## Density of states near the Fermi level and net spin moment per atom for a set of films with (001) faces

Here we look at 10 films with (001) faces. For each one, the density of states near the Fermi level and net spin moment per atom were calculated with PBE, using SIESTA 5.4.2.

```
crystal     crystal structure                    film  DOS within 0.2 eV of the Fermi level (states/eV per atom)  net moment per atom (μB)
Fe(001)                   bcc                   4.3 Å                                                      1.217                       2.9
CrTe(001)           rock salt                   8.6 Å                                                      0.348                       2.0
Cs2Mo(001)               Pnma                   6.3 Å                                                      0.890                       1.8
FeNi(001)                   –  9 Å, Fe at the surface                                                      0.985                       1.8
Co(001)                   fcc                  19.4 Å                                                      1.163                       1.7
Co4Ir(001)               C2/m                  10.7 Å                                                      1.347                       1.5
MnP(001)                    –   9 Å, P at the surface                                                      0.618                       0.9
Ni(001)                   fcc                   5.3 Å                                                      1.673                       0.7
VO2(001)               rutile                   7.1 Å                                                      0.440                       0.2
TiAu2(001)             I4/mmm                  16.9 Å                                                      0.892                       0.2
```

Of the crystals in the table, Ni(001) has the highest density of states near the Fermi level, at 1.673 states/eV per atom, and CrTe(001) has the lowest, at 0.348 states/eV per atom. In this table, the net spin moment per atom and the density of states near the Fermi level show no clear relation to each other.